## Calculated density, mean nearest-neighbour distance and formation energy of crystals of space group R-3m

The density, mean nearest-neighbour distance and formation energy shown here for 11 crystals of space group R-3m come from PBEsol calculations run in VASP 6.6.1.

<table>
<tr><th>crystal</th><th>density (g/cm³)</th><th>mean nearest-neighbour distance (Å)</th><th>formation energy (eV/atom)</th></tr>
<tr><td>CeZr</td><td>8.04</td><td>3.20</td><td>0.145</td></tr>
<tr><td>GeSn4Te5</td><td>6.57</td><td>3.09</td><td>-0.246</td></tr>
<tr><td>LaCuTe2</td><td>6.88</td><td>2.97</td><td>-0.746</td></tr>
<tr><td>GaInSb2</td><td>7.03</td><td>2.89</td><td>0.021</td></tr>
<tr><td>SrZrAs2</td><td>5.66</td><td>2.82</td><td>-1.171</td></tr>
<tr><td>MgSn2P2</td><td>4.93</td><td>2.68</td><td>-0.255</td></tr>
<tr><td>HfSn3S8</td><td>4.77</td><td>2.56</td><td>-0.674</td></tr>
<tr><td>Zn5TeS4</td><td>5.65</td><td>2.52</td><td>-0.454</td></tr>
<tr><td>Y2CO</td><td>5.74</td><td>2.45</td><td>-1.830</td></tr>
<tr><td>Y6ScGaN8</td><td>5.94</td><td>2.35</td><td>-1.649</td></tr>
<tr><td>Sr3P2O8</td><td>4.57</td><td>1.76</td><td>-3.014</td></tr>
</table>

- In most cases, the crystals with a larger mean nearest-neighbour distance also show a higher formation energy.
- Compare LaCuTe2 with MgSn2P2. Although the mean nearest-neighbour distance of LaCuTe2 is larger (2.97 Å against 2.68 Å), its formation energy is lower, at -0.746 eV/atom against -0.255 eV/atom.
- The formation energy ranges from -3.014 eV/atom for Sr3P2O8 up to 0.145 eV/atom for CeZr.